### Computed gap between filled and empty levels and maximum atomic spin moment of point defects in crystals that contain oxygen

The following 10 point defects in crystals that contain oxygen were calculated with HSE06 in the unnamed code. The table gives their gap between filled and empty levels and maximum atomic spin moment. The calculations use geometries relaxed earlier with PBE.

```json
[
  {"crystal": "LaYTa2O8", "crystal structure": "C2", "defect": "Zr-doped, cell of 48 atoms", "gap between filled and empty levels (eV)": 0.91, "max. spin moment of an atom (μB)": 0.41},
  {"crystal": "Zn2GeSnO6", "crystal structure": "R3", "defect": "N-doped, cell of 40 atoms", "gap between filled and empty levels (eV)": 2.63, "max. spin moment of an atom (μB)": 0.64},
  {"crystal": "Zr2HfTiO8", "crystal structure": "Pm", "defect": "Cu-doped, cell of 48 atoms", "gap between filled and empty levels (eV)": 0.29, "max. spin moment of an atom (μB)": 0.81},
  {"crystal": "ScInCdO4", "crystal structure": "R3m", "defect": "In vacancy, cell of 27 atoms", "gap between filled and empty levels (eV)": 0.00, "max. spin moment of an atom (μB)": 0.61},
  {"crystal": "PbTiO3", "crystal structure": "Cmm2", "defect": "N-doped, −2.4% biaxial strain in the (110) plane, cell of 40 atoms", "gap between filled and empty levels (eV)": 1.35, "max. spin moment of an atom (μB)": 0.59},
  {"crystal": "GeSnO4", "crystal structure": "P2_1/c", "defect": "Sn vacancy, cell of 35 atoms", "gap between filled and empty levels (eV)": 0.73, "max. spin moment of an atom (μB)": 0.73},
  {"crystal": "ZnO", "crystal structure": "wurtzite", "defect": "N-doped, cell of 36 atoms", "gap between filled and empty levels (eV)": 0.00, "max. spin moment of an atom (μB)": 0.45},
  {"crystal": "TiO2", "crystal structure": "C2/m", "defect": "12.5% N", "gap between filled and empty levels (eV)": 1.82, "max. spin moment of an atom (μB)": 0.61},
  {"crystal": "Fe2PbAs2H2O10", "crystal structure": "C2/m", "defect": "16.7% Pt", "gap between filled and empty levels (eV)": 0.30, "max. spin moment of an atom (μB)": 4.00},
  {"crystal": "HfTiPb2O6", "crystal structure": "P4mm", "defect": "Ga-doped, cell of 30 atoms", "gap between filled and empty levels (eV)": 1.85, "max. spin moment of an atom (μB)": 0.17}
]
```

Sorting by gap between filled and empty levels does not produce any recognizable order in the maximum atomic spin moment.